The table holds calculated minimum direct gaps for 17 crystals that contain silicon. The method was RPBE, and the program was GPAW. All structures were first relaxed. This was done with PBE. The mean atomic mass does not come from the calculations. It is found from the formula alone.

| crystal | minimum direct gap (eV) | mean atomic mass (u) |
|---|---|---|
| SiCO4 (C222_1) | 6.64 | 17.3 |
| SiC (wurtzite) | 3.98 | 20.0 |
| TiSiO4 (Pnc2) | 2.60 | 23.3 |
| ZrSi3O8 (P3) | 5.19 | 25.3 |
| Mg2ZrSiO6 (R3) | 4.78 | 26.4 |
| Mg4SiSnO8 (F-43m) | 3.15 | 26.6 |
| Si3SnO8 (C2) | 3.54 | 27.6 |
| SiGeN2O (P2_1) | 3.74 | 28.9 |
| Si2SnO6 (C2) | 3.56 | 30.1 |
| BaSrCaMgSi2O8 (P3m1) | 4.98 | 33.8 |
| SnSiO4 (P-42_1m) | 1.84 | 35.1 |
| Si5Ge (Amm2) | 0.64 | 35.5 |
| SiGe2 (P3m1) | 0.54 | 57.8 |
| SiSe2 (I-42d) | 2.63 | 62.0 |
| RuSi (P2_13) | 0.32 | 64.6 |
| SiSn (wurtzite) | 0.19 | 73.4 |
| Sr3SiSe (P3m1) | 0.73 | 74.0 |

SiCO4 has the largest minimum direct gap in the table, 6.64 eV. The smallest minimum direct gap belongs to SiSn, with 0.19 eV. As a rule, the minimum direct gap is smaller in the crystals whose mean atomic mass is higher. The rule is not strict.

The trend has exceptions. One is BaSrCaMgSi2O8. Its mean atomic mass is 33.8 u, above the 23.3 u of TiSiO4. But its minimum direct gap, 4.98 eV, is larger than the 2.60 eV of TiSiO4. Take the 10 crystals that contain oxygen. Their minimum direct gap is 4.00 eV on average. The remaining crystals average 1.29 eV.